Calculations with MACE-MPA-0 in MACE 0.3.16 gave surface energy and mean nearest-neighbour distance for 20 films with (010) faces. The results are listed below.

```
crystal,crystal structure,film,surface energy (J/m²),mean nearest-neighbour distance (Å)
PdSe2(010),Pa-3,12.5 Å,0.19,2.47
Cu2GeSe3(010),Imm2,17.5 Å,0.29,2.39
MgZn2Se3(010),Imm2,12.2 Å,0.29,2.47
Na2SO4(010),Fddd,4.9 Å,0.33,1.74
CdSb(010),Pbca,8.4 Å,0.33,2.83
Ga2InP3(010),Imm2,5.9 Å,0.67,2.38
Al2GaAsP2(010),Imm2,5.9 Å,0.72,2.35
Ca2SnO4(010),Pbam,9.7 Å,1.29,2.15
Al2GaIn3N6(010),Cm,14.9 Å,1.30,1.95
ZrTiN2(010),Pmmn,6.7 Å,1.37,2.15
Hf2TiCN2(010),Imm2,4.5 Å,1.68,2.15
HfPtSi2(010),Pmn2_1,11.4 Å,1.70,2.53
Al2Ru(010),Fddd,12.0 Å,1.97,2.56
ZrTa4C5(010),Immm,6.8 Å,2.00,2.18
TiMo3CN(010),Imm2,4.2 Å,2.01,2.08
MgZn2CdO4(010),Amm2,3.9 Å,2.16,1.99
ZrIr2MoSi2(010),Pmc2_1,21.7 Å,2.35,2.47
TiNiSi(010),Pnma,5.4 Å,2.38,2.37
FeNi(010),P4/mmm,7.2 Å,2.58,2.45
CoNiSi2(010),Pmc2_1,11.5 Å,2.96,2.26
```

Sorting by mean nearest-neighbour distance gives no clear order in the surface energy. CdSb(010) has the largest mean nearest-neighbour distance in the table, 2.83 Å. The smallest mean nearest-neighbour distance belongs to Na2SO4(010), with 1.74 Å. Ga2InP3(010) and TiNiSi(010) have nearly the same mean nearest-neighbour distance, 2.38 Å and 2.37 Å. Their surface energy differs clearly: 0.67 J/m² against 2.38 J/m².